Results for point defects in crystals that contain aluminium: calculated maximum gap near the Fermi level and outward shift of the neighbours

Calculations with PBEsol in VASP provided the maximum gap near the Fermi level and outward shift of the neighbours of 17 point defects in crystals that contain aluminium, which are presented in the following table.

```
crystal     crystal structure                                                                                         defect  max. gap near the Fermi level (eV)  mean outward shift of neighbours (Å)
AlInAs2                   R3m                                           As vacancy (next to 3 Al and 1 In), cell of 27 atoms                               0.351                                -0.180
Al5As2P3                  R3m                                                      P vacancy (site 3 of 3), cell of 29 atoms                               0.499                                -0.205
Sc3AlIn2N6                 Cm                                      N vacancy (next to 2 Al, 1 In and 3 Sc), cell of 35 atoms                               0.733                                 0.043
AlGaAg2Se4                I-4                                                     Ag vacancy (site 2 of 2), cell of 31 atoms                               0.880                                -0.192
Al4GaSb5                 Imm2                                              Ga-on-Al antisite (site 1 of 2), cell of 30 atoms                               0.920                                -0.015
Al3SbAs2                 Imm2                                                            Sb-on-As antisite, cell of 30 atoms                               0.954                                 0.149
Sc4AlInN6                  Cm                                                     Sc vacancy (site 3 of 4), cell of 35 atoms                               1.118                                 0.154
Al5GaAs3P3               P3m1                                               P-on-As antisite (site 2 of 3), cell of 48 atoms                               1.158                                -0.059
AlIn2N3                    Cm                                                      N vacancy (site 6 of 6), cell of 35 atoms                               1.220                                 0.074
Al7Te10                   R32                                                     Al vacancy (site 1 of 3), cell of 33 atoms                               1.237                                -0.181
Al2AsP                    R3m                                                                   As vacancy, cell of 27 atoms                               1.260                                -0.284
InAlN2                   P3m1  N vacancy (next to 1 Al and 3 In), +1.6% biaxial strain in the (0001) plane, cell of 35 atoms                               1.749                                -0.063
AlGaIn2O6                  Cm                                                     O vacancy (next to 3 In), cell of 29 atoms                               1.905                                -0.311
Al5InN6                    Cm                                                      N vacancy (site 5 of 6), cell of 23 atoms                               2.194                                -0.018
GaAl3N4                 P-43m                                                            Ga-on-Al antisite, cell of 32 atoms                               3.260                                 0.047
Al3InO6                    R3                                              In-on-Al antisite (site 1 of 3), cell of 40 atoms                               3.466                                 0.165
AlBN2                    P3m1                                                             B-on-Al antisite, cell of 36 atoms                               4.107                                -0.194
```

Among the crystals in the table, the In-on-Al antisite in Al3InO6 has the largest outward shift of the neighbours, at 0.165 Å, and the O vacancy in AlGaIn2O6 has the smallest outward shift of the neighbours, at -0.311 Å. The data do not indicate a systematic dependence of the outward shift of the neighbours on the maximum gap near the Fermi level. Of the crystals in the table, 3 contain phosphorus. Their outward shift of the neighbours averages -0.183 Å, against -0.037 Å for the others.